Table of maximum shift of a host atom, defect formation energy and outward shift of the neighbours for point defects in crystals that contain platinum

The table below lists 16 point defects in crystals that contain platinum with their maximum shift of a host atom, defect formation energy and outward shift of the neighbours, all calculated with MACE-MPA-0 in MACE.

| crystal | crystal structure | defect | max. shift of a host atom (Å) | defect formation energy (eV) | mean outward shift of neighbours (Å) |
|---|---|---|---|---|---|
| CoCuPt2 | Pmmm | Pt vacancy, cell of 31 atoms | 0.103 | 1.8 | 0.0 |
| InPt5As | P4/mmm | As-on-In antisite, cell of 28 atoms | 0.026 | 1.5 | 0.0 |
| TiPtGe | half-Heusler | Ti-on-Pt antisite, cell of 48 atoms | 0.053 | 3.5 | 0.0 |
| PtIr | R-3m | Ir vacancy, cell of 31 atoms | 0.094 | 1.4 | 0.0 |
| Al4CuPt | P4/mmm | Pt-on-Cu antisite, cell of 24 atoms | 0.027 | -2.0 | 0.0 |
| Pt2Si3 | P6_3/mmc | Si-on-Pt antisite, cell of 40 atoms | 0.352 | 3.1 | 0.0 |
| PtSi | Pnma | Si-on-Pt antisite, cell of 32 atoms | 0.168 | 1.4 | 0.0 |
| AlInPt | I-4m2 | In vacancy, +3.6% biaxial strain in the (001) plane, cell of 23 atoms | 0.137 | 2.0 | -0.1 |
| PtRu3 | Imm2 | Pt vacancy, cell of 35 atoms | 0.084 | 2.6 | 0.0 |
| SrPt2 | cubic Laves | Sr vacancy, cell of 23 atoms | 0.342 | -0.4 | 0.0 |
| PtRu2 | Immm | Pt vacancy, cell of 26 atoms | 0.104 | 2.4 | 0.0 |
| ThPt2Si2 | P4/nmm | Th-on-Pt antisite (4-fold site), cell of 30 atoms | 0.273 | 3.4 | 0.3 |
| ZnAl2Ga2Pt | R3m | Pt-on-Ga antisite (4-fold site), cell of 24 atoms | 0.170 | -0.6 | 0.1 |
| Al3NiCuPt | I4/mmm | Pt-on-Ni antisite (site 2 of 2), cell of 24 atoms | 0.158 | -0.5 | 0.1 |
| YPtBi | R3m | Pt-on-Y antisite, −1.5% biaxial strain in the (111) plane, cell of 24 atoms | 0.153 | 3.6 | 0.0 |
| Al3CuPt | P3m1 | Al-on-Cu antisite, cell of 30 atoms | 0.139 | 1.1 | 0.1 |

The Pt-on-Y antisite in YPtBi has the highest defect formation energy in the table at 3.6 eV, and the Pt-on-Cu antisite in Al4CuPt the lowest defect formation energy at -2.0 eV. There is no clear trend between the defect formation energy and the outward shift of the neighbours here. Averaged over the 5 entries that contain aluminium, the defect formation energy is 0.0 eV. The remaining crystals average 2.2 eV. The defect energies are for neutral defects, with atoms exchanged against the pure elements.